**Table of band gaps for crystals of four elements**

Calculations with GLLB-SC in GPAW give the band gaps of the 9 crystals of four elements listed below. All calculations start from structures that had been relaxed with rVV10. The column of mean atomic masses is derived from the formulas rather than computed.

| crystal | mean atomic mass (u) | band gap (eV) |
|---|---|---|
| GaB3P2N2 (Pmm2) | 24.01 | 1.402 |
| SnBiSbS4 (R3m) | 82.53 | 1.077 |
| GaB3As2N2 (Pmm2) | 35.00 | 0.473 |
| InBiI2Br4 (P1) | 112.15 | 3.234 |
| Ge2SnPbSe4 (Pm) | 98.38 | 1.403 |
| GeBi2Sb2Se7 (P3m1) | 107.24 | 0.516 |
| SiPb2N2Cl2 (C2/m) | 77.34 | 3.843 |
| GeSnBi4S8 (C2/m) | 91.70 | 1.276 |
| GeBi3SbTe7 (P3m1) | 142.88 | 0.731 |

In this table, the band gap and the mean atomic mass show no clear relation. Of all entries, SiPb2N2Cl2 shows the largest band gap and GaB3As2N2 the smallest band gap.